Calculated electron affinity, band gap and ionisation energy of films that contain gallium

Using SIESTA at the PBE level, the electron affinity, band gap and ionisation energy were worked out for 7 films that contain gallium, as the table shows. The calculations started from structures that had already been relaxed with PBEsol.

```
crystal,crystal structure,film,electron affinity (eV),band gap (eV),ionisation energy (eV)
GaIn2P3(100),I-4m2,6.1 Å,4.667,0.414,5.08
Sc3Ga2N5(001),C2/m,19.7 Å,4.000,1.092,5.09
Ga2Se3(010),Cc,5.8 Å,3.978,1.442,5.42
GaInO3(100),C2/m,12.7 Å,4.796,1.808,6.60
Al2Ga3As2P3(100),Imm2,3.9 Å,3.494,1.859,5.35
Ga3SbAsP(11-20),P3m1,8.1 Å,3.849,0.921,4.77
AlGaO3(001),C2/m,16.7 Å,4.702,1.927,6.63
```

The band gap ranged from 0.414 eV for GaIn2P3(100) to 1.927 eV for AlGaO3(001). Crystals with a higher ionisation energy mostly had a larger band gap as well. A counterexample came from GaIn2P3(100) and Ga3SbAsP(11-20): with 5.08 eV the ionisation energy of GaIn2P3(100) was higher than the 4.77 eV of Ga3SbAsP(11-20), but its band gap of 0.414 eV was smaller than 0.921 eV. GaIn2P3(100) and Sc3Ga2N5(001) had nearly the same ionisation energy, 5.08 eV and 5.09 eV, but clearly different band gaps: 0.414 eV and 1.092 eV.